For 15 point defects in crystals that contain sodium I computed maximum gap near the Fermi level and maximum atomic spin moment at the PBEsol level in the unnamed code. The table gives the values.

| crystal | crystal structure | defect | max. gap near the Fermi level (eV) | max. spin moment of an atom (μB) |
|---|---|---|---|---|
| NaCoO2 | R-3m | Na vacancy, cell of 27 atoms | 0.8 | 0.119 |
| Na2SO4 | Fddd | F-doped, cell of 28 atoms | 2.9 | 0.156 |
| KNa2AsO4 | I-42m | Sn-doped, cell of 32 atoms | 3.2 | 0.166 |
| Na3VO4 | I-42m | V vacancy, cell of 31 atoms | 1.3 | 0.177 |
| Na2MoO4 | spinel | Ta-doped, cell of 56 atoms | 4.3 | 0.179 |
| Na4SeSO8 | F222 | Na interstitial, cell of 29 atoms | 1.8 | 0.264 |
| Na2GaCoO4 | C2/m | N-doped, cell of 32 atoms | 0.6 | 0.300 |
| Na3LiAl4O8 | C2 | Al vacancy (site 1 of 3), cell of 31 atoms | 3.6 | 0.498 |
| ThNa2F6 | P-62m | Th-on-Na antisite, cell of 27 atoms | 6.1 | 0.499 |
| PaNa3F8 | I4/mmm | 12.5% O | 2.7 | 0.759 |
| Na2SeO4 | Fddd | Na-on-Se antisite, cell of 28 atoms | 2.4 | 1.027 |
| Na2AlNiF7 | Imma | Li interstitial, cell of 45 atoms | 1.3 | 1.506 |
| NaCrSe2 | R-3m | Na vacancy, cell of 27 atoms | 0.8 | 2.785 |
| Na6MnCl8 | Fm-3m | Na vacancy, cell of 29 atoms | 1.5 | 3.861 |
| Na2MnCl4 | Pbam | Cu interstitial, cell of 29 atoms | 1.5 | 4.175 |

I find the largest maximum atomic spin moment for the Cu interstitial in Na2MnCl4 (4.175 μB) and the smallest for the Na vacancy in NaCoO2 (0.119 μB). I see no clear relation between the maximum gap near the Fermi level and the maximum atomic spin moment in this table.